Results for Young's modulus, Poisson's ratio and Debye temperature of crystals that contain platinum

For 14 crystals that contain platinum, the Young's modulus, Poisson's ratio and Debye temperature were calculated with PET-OMat-S in UPET 0.3.1, and the results are collected in the following table.

```
crystal	Young's modulus (GPa)	Poisson's ratio	elastic Debye temperature (K)
Ga2Cu2Pt (R3m)	70	0.40	212.4
Li2Pt (P6/mmm)	80	0.30	264.6
LaGdPt2Bi2 (P-4m2)	94	0.31	198.4
ThPtPb (P-62m)	97	0.35	183.0
GdYPt2Bi2 (R3m)	106	0.29	214.3
CoPd3Pt2Si3 (Pm)	120	0.38	275.0
Pt2SiGe (P4mm)	124	0.37	250.5
TaNi2PtSi4 (Pm)	132	0.37	323.9
MnFePd9Pt (P3m1)	147	0.34	294.5
MnFe2Pt5 (I4/mmm)	211	0.33	302.5
NiPt2Re (P4/mmm)	214	0.37	284.5
MnNi2Pt (Cmmm)	218	0.30	376.9
FeCoNi2Pt4 (Pmmm)	266	0.24	363.1
PtIr7 (Fmm2)	267	0.36	290.4
```

Of all entries, the Poisson's ratio of Ga2Cu2Pt is the highest, with 0.40. The Poisson's ratio of FeCoNi2Pt4 is the lowest, with 0.24. No clear relation between the Debye temperature and the Poisson's ratio can be discerned in this table. The mean Poisson's ratio is 0.37 among the 3 crystals that contain silicon and 0.33 among the remaining ones. Although Ga2Cu2Pt and GdYPt2Bi2 hardly differ in the Debye temperature, at 212.4 K and 214.3 K, a clear difference is seen in the Poisson's ratio, at 0.40 and 0.29.

Some of these crystals exist only on paper, and calculations of this kind do not show which of them can be made.